**Computed values of formation energy and volume per atom for crystals that contain titanium**

The table below lists the formation energy and volume per atom of 8 crystals that contain titanium. All values were calculated with PET-OMat-S using UPET 0.3.1.

```
crystal      structure  formation energy (eV/atom)  volume per atom (Å³)
Ti3Cu5Mo2         P3m1                       0.149                14.349
Ti2Nb2Cu5Ag       P4mm                       0.038                14.927
MgZr2TiBi2        Immm                      -0.144                23.017
ZrTiSi4           F222                      -0.512                15.535
Ti3AlC           Pm-3m                      -0.623                14.594
Hf2Ti3B2C3          Cm                      -0.650                11.750
TiTa3C4         P4/mmm                      -0.740                11.007
Ti3VB4              Pm                      -0.836                10.257
```

The volume per atom ranges from 10.257 Å³ for Ti3VB4 to 23.017 Å³ for MgZr2TiBi2. In general, a higher formation energy is accompanied by a larger volume per atom, although the relation is not strict. An exception is provided by Ti3Cu5Mo2 and ZrTiSi4. The formation energy is higher for Ti3Cu5Mo2, at 0.149 eV/atom compared with -0.512 eV/atom, yet the volume per atom of Ti3Cu5Mo2 is smaller, at 14.349 Å³ compared with 15.535 Å³.